Calculated work function and surface energy for films that contain tungsten

This table collects calculated values for 10 films that contain tungsten. The properties shown are work function and surface energy, and every value comes from LDA calculations in VASP.

| crystal | crystal structure | film | work function (eV) | surface energy (J/m²) |
|---|---|---|---|---|
| NbWB2(010) | Amm2 | 6.4 Å | 4.71 | 4.275 |
| Al2W(100) | Cmmm | 3.7 Å | 4.62 | 1.990 |
| NbWCN(010) | Cm | 5.8 Å | 4.52 | 3.730 |
| W2MoSi5Ge(010) | Fmm2 | 20.4 Å | 4.57 | 2.665 |
| WB(110) | I4_1/amd | 5.5 Å | 5.05 | 3.071 |
| TaW5(100) | P2/m | 8.2 Å | 4.47 | 4.134 |
| WN(10-10) | wurtzite | 10.0 Å | 5.11 | 1.579 |
| TiWC2(11-20) | R-3m | 6.0 Å | 4.51 | 3.567 |
| TaNbWC3(110) | I4mm | 4.4 Å | 4.02 | 1.806 |
| NbWMo(010) | Fmm2 | 11.2 Å | 4.83 | 3.159 |

Sorting the crystals by surface energy does not bring any order into the work function. In this table, the two properties are not clearly related. Among these crystals, the surface energy is highest for NbWB2(010), where it reaches 4.275 J/m². It is lowest for WN(10-10), at 1.579 J/m².